### Point defects in crystals that contain antimony: maximum shift of a host atom and defect formation energy

For 12 point defects in crystals that contain antimony, the table gives maximum shift of a host atom and defect formation energy as calculated with SevenNet-l3i5 in SevenNet.

| crystal | crystal structure | defect | max. shift of a host atom (Å) | defect formation energy (eV) |
|---|---|---|---|---|
| AlSb | Cmc2_1 | Sb interstitial, +0.5% biaxial strain in the (11-20) plane, cell of 33 atoms | 1.532 | 2.450 |
| GaAlSb2 | P3m1 | Sb vacancy (site 2 of 6), cell of 35 atoms | 1.207 | 2.318 |
| BiSbO4 | C2/c | O vacancy (3-fold site), cell of 35 atoms | 0.534 | 2.867 |
| Sb | R-3m | C interstitial, cell of 33 atoms | 0.522 | 3.282 |
| NaSbTeSe | R3m | Se-on-Na antisite, cell of 28 atoms | 0.390 | 2.136 |
| GaInSb2 | P-4m2 | In vacancy, cell of 31 atoms | 0.369 | 0.991 |
| In7SbAs6 | I-4m2 | Cu interstitial, cell of 29 atoms | 0.200 | 1.016 |
| Ta3Sb | Pm-3n | O interstitial, cell of 33 atoms | 0.165 | -1.783 |
| Al2Ga4InSb7 | R3m | In-on-Ga antisite (site 4 of 4), cell of 42 atoms | 0.147 | 0.022 |
| AlGa2Sb2As | Cm | As-on-Sb antisite (site 1 of 4), cell of 36 atoms | 0.130 | -0.393 |
| Al2Ga3Sb3As2 | Imm2 | Sb-on-As antisite, cell of 30 atoms | 0.126 | 0.450 |
| NbFeSb | half-Heusler | Fe vacancy, cell of 23 atoms | 0.085 | 1.633 |

At 3.282 eV, the defect formation energy of the C interstitial in Sb is the highest in the table. At -1.783 eV, that of the O interstitial in Ta3Sb is the lowest. Crystals with a higher defect formation energy mostly have a larger maximum shift of a host atom as well. Exceptions exist. For the Fe vacancy in NbFeSb, the defect formation energy is 1.633 eV and the maximum shift of a host atom 0.085 Å, for the O interstitial in Ta3Sb they are -1.783 eV and 0.165 Å, so the defect formation energy of the Fe vacancy in NbFeSb is higher while its maximum shift of a host atom is smaller. The tendency also fails for the C interstitial in Sb and the Sb interstitial in AlSb: with 3.282 eV against 2.450 eV, the C interstitial in Sb has a higher defect formation energy, while its maximum shift of a host atom of 0.522 Å is smaller than the Sb interstitial in AlSb's 1.532 Å.

The energies given are for neutral defects whose atoms come from or go to the pure elements.